The table below lists the density, mean nearest-neighbour distance and net spin moment per atom of 9 crystals that contain copper, calculated with r2SCAN in VASP. You can get the mean atomic mass from the formula alone, without any calculation of the crystal.

| crystal | structure | mean atomic mass (u) | density (g/cm³) | mean nearest-neighbour distance (Å) | net moment per atom (μB) |
|---|---|---|---|---|---|
| CuPb2TeO6 | I4/m | 70 | 9.00 | 2.0863 | 0.1 |
| Gd2CuO4 | I4/mmm | 63 | 8.21 | 2.1316 | 2.0 |
| CoCu | NiAs type | 61 | 9.03 | 2.4756 | 0.9 |
| CoCuMo2 | P3m1 | 79 | 9.46 | 2.5957 | 0.4 |
| FeCu2SnSe4 | I-42m | 77 | 5.58 | 2.4384 | 0.0 |
| FeCu | WC type | 60 | 8.42 | 2.5176 | 1.4 |
| ZnCuO2 | I4_1/amd | 40 | 6.98 | 2.0507 | 0.2 |
| In2CuSnO6 | P-6m2 | 51 | 6.72 | 2.0135 | 0.1 |
| ZnCuSn2O6 | R3 | 46 | 6.83 | 2.0240 | 0.1 |

The largest mean nearest-neighbour distance in the table belongs to CoCuMo2 (2.5957 Å), the smallest to In2CuSnO6 (2.0135 Å). There is a clear tendency in the table. Crystals whose mean nearest-neighbour distance is larger usually have a density that is higher. ZnCuO2 and FeCu2SnSe4 break the rule: FeCu2SnSe4 has a larger mean nearest-neighbour distance (2.4384 Å against 2.0507 Å) and still a lower density (5.58 g/cm³ against 6.98 g/cm³).